# A look at minimum direct gaps in crystals of space group P-3m1

For 15 crystals of space group P-3m1, we calculated the minimum direct gaps. The calculations used HSE03 and were carried out in VASP 6.6.1. The crystal structures were relaxed beforehand with PBEsol. No calculation was needed for the mean atomic mass. The chemical formula fixes it.

```
crystal,minimum direct gap (eV),mean atomic mass (u)
AlGa2N3,3.794,35
Pb3SeS2,0.596,127
Cs4CuRhC4,1.419,75
YbMg2Sb2,1.859,93
La2SeO2,3.485,78
SiGe,0.638,50
Sc2AlN3,2.857,26
ZrTiO4,4.786,34
AlIn2N3,2.109,50
HfTiO4,4.787,48
AlInCu2O4,3.064,42
Mg5ZnO6,5.049,24
CaMg2Bi2,0.987,101
TiGeO4,4.359,31
Y2SeO2,3.236,58
```

Mg5ZnO6 has the largest minimum direct gap in the table. The smallest belongs to Pb3SeS2. The minimum direct gap and the mean atomic mass mostly pull in opposite directions. A larger minimum direct gap usually comes with a lower mean atomic mass.

HfTiO4 and Sc2AlN3 go against this tendency. HfTiO4 has the larger minimum direct gap, 4.787 eV against 2.857 eV. Yet its mean atomic mass is higher, 48 u against 26 u. On average, the minimum direct gap is 4.109 eV for the 7 crystals that contain oxygen. For the rest, it is 1.782 eV.